### Calculated values of minimum direct gap and volume per atom for crystals of space group Cmmm

For 14 crystals of space group Cmmm I calculated the minimum direct gap and volume per atom with LAK, running the calculations in VASP. The results are in the table that follows. Unlike the other columns, the mean atomic mass follows from the formula alone.

| crystal | minimum direct gap (eV) | mean atomic mass (u) | volume per atom (Å³) |
|---|---|---|---|
| SiGeO4 | 4.24 | 27 | 8.619 |
| Sc2AlInN4 | 1.58 | 36 | 11.209 |
| ZrHfO4 | 4.14 | 56 | 12.880 |
| Ti2SnPb3O9 | 2.91 | 65 | 12.968 |
| Mg3ZnO4 | 4.42 | 25 | 9.487 |
| Hf3GeO8 | 2.02 | 61 | 10.486 |
| ZrTiO4 | 2.71 | 34 | 11.888 |
| HfSiO4 | 2.66 | 45 | 10.201 |
| LuTaO4 | 3.25 | 70 | 13.086 |
| LaTaO4 | 3.23 | 64 | 15.117 |
| TiSiO4 | 1.61 | 23 | 9.248 |
| ScTaO4 | 3.15 | 48 | 12.150 |
| TaAlO4 | 2.49 | 45 | 10.469 |
| ZrSiO4 | 2.03 | 31 | 10.454 |

I find the largest volume per atom for LaTaO4, 15.117 Å³, and the smallest for SiGeO4, 8.619 Å³. On the whole, the mean atomic mass is higher where the volume per atom is larger, though not in every case.

ZrTiO4 and HfSiO4 go against this: with 11.888 Å³ against 10.201 Å³, ZrTiO4 has the larger volume per atom, while its mean atomic mass (34 u) is lower than that of HfSiO4 (45 u). Compare Hf3GeO8 with ZrSiO4. With 10.486 Å³ and 10.454 Å³, the two are almost alike in volume per atom, yet the mean atomic mass is 61 u for Hf3GeO8 and 31 u for ZrSiO4.